**Computed substitution energy and density of states near the Fermi level for point defects in crystals that contain sodium**

Listed below are the substitution energy and density of states near the Fermi level of 8 point defects in crystals that contain sodium. All values were calculated with r2SCAN in the unnamed code.

| crystal | crystal structure | defect | substitution energy (eV) | DOS within 0.4 eV of the Fermi level (states/eV per atom) |
|---|---|---|---|---|
| Na3Sn | I4/mmm | Bi-doped, cell of 32 atoms | -0.912 | 0.43 |
| NaCu2 | cubic Laves | Zr-doped, cell of 24 atoms | -0.304 | 0.36 |
| Th3Na | Cu3Au type | Y-doped, cell of 32 atoms | -1.328 | 1.40 |
| NaAu2 | cubic Laves | Hf-doped, cell of 24 atoms | 1.712 | 0.35 |
| NaAg2 | P6/mmm | In-doped, cell of 27 atoms | -0.360 | 0.26 |
| NaSc2AgTe4 | P4/mmm | I-doped, cell of 32 atoms | 0.256 | 0.26 |
| Ba2NaTa3O9 | P-3m1 | N-doped, cell of 30 atoms | 2.434 | 0.18 |
| NaPt3B | P6/mmm | Pd-doped, cell of 30 atoms | 0.234 | 0.27 |

In the table, the highest density of states near the Fermi level belongs to Y-doped Th3Na (1.40 states/eV per atom) and the lowest density of states near the Fermi level to N-doped Ba2NaTa3O9 (0.18 states/eV per atom). In general, the substitution energy is lower for crystals whose density of states near the Fermi level is higher. Hf-doped NaAu2 runs against this tendency: its density of states near the Fermi level is higher than that of In-doped NaAg2 (0.35 states/eV per atom vs. 0.26 states/eV per atom), but its substitution energy is higher (1.712 eV vs. -0.360 eV). Energies are reported for neutral defects, taking the pure elements as the source and sink of atoms.